Calculated band gaps of crystals of four elements

The following table gives the band gaps of 6 crystals of four elements, as calculated in Quantum ESPRESSO 7.5 with optB88-vdW. Structural relaxation was done in advance with r2SCAN, and these calculations start from the relaxed structures. The mean atomic mass in the table is not a result of the calculations. It follows directly from the formula.

```json
[
  {"crystal": "Li6SbPTe8", "structure": "Amm2", "band gap (eV)": 0.00, "mean atomic mass (u)": 76},
  {"crystal": "Na6SbPTe8", "structure": "Amm2", "band gap (eV)": 0.00, "mean atomic mass (u)": 82},
  {"crystal": "K6SbPTe8", "structure": "Amm2", "band gap (eV)": 0.29, "mean atomic mass (u)": 88},
  {"crystal": "TaNb2AsO10", "structure": "Pm", "band gap (eV)": 0.33, "mean atomic mass (u)": 43},
  {"crystal": "Rb6SbPTe8", "structure": "Amm2", "band gap (eV)": 0.39, "mean atomic mass (u)": 105},
  {"crystal": "Zr2HfTiO8", "structure": "P-1", "band gap (eV)": 2.54, "mean atomic mass (u)": 45}
]
```

The band gap does not follow the mean atomic mass in any clear way across this set.